Density, formation energy, band gap and lattice parameter a of crystals of space group P-42m

What follows is a table of 6 crystals of space group P-42m. The density, formation energy, band gap and lattice parameter a given for each were calculated in CP2K with rev-vdW-DF2.

```json
[
  {"crystal": "Al2GaInN4", "density (g/cm³)": 5.0, "formation energy (eV/atom)": -0.86, "band gap (eV)": 1.74, "a (Å)": 4.596},
  {"crystal": "YAl2InN4", "density (g/cm³)": 4.8, "formation energy (eV/atom)": -1.05, "band gap (eV)": 1.22, "a (Å)": 4.703},
  {"crystal": "TaCuAg2Te4", "density (g/cm³)": 6.5, "formation energy (eV/atom)": -0.23, "band gap (eV)": 1.13, "a (Å)": 6.402},
  {"crystal": "MgCd5As4", "density (g/cm³)": 5.5, "formation energy (eV/atom)": 0.04, "band gap (eV)": 0.00, "a (Å)": 6.439},
  {"crystal": "Si6SnC", "density (g/cm³)": 3.3, "formation energy (eV/atom)": 0.32, "band gap (eV)": 0.00, "a (Å)": 5.378},
  {"crystal": "Si6SnPb", "density (g/cm³)": 4.2, "formation energy (eV/atom)": 0.24, "band gap (eV)": 0.00, "a (Å)": 5.782}
]
```

Of all the crystals in the table, MgCd5As4 has the largest lattice parameter a, 6.439 Å, and Al2GaInN4 the smallest, 4.596 Å. Crystals with a larger band gap tend to have a smaller lattice parameter a, though the rule is not without exceptions. Compare TaCuAg2Te4 with Si6SnC. The band gap is 1.13 eV for TaCuAg2Te4 and 0.00 eV for Si6SnC, so that of TaCuAg2Te4 is larger. Even so, the lattice parameter a of TaCuAg2Te4, 6.402 Å, is larger than that of Si6SnC, 5.378 Å.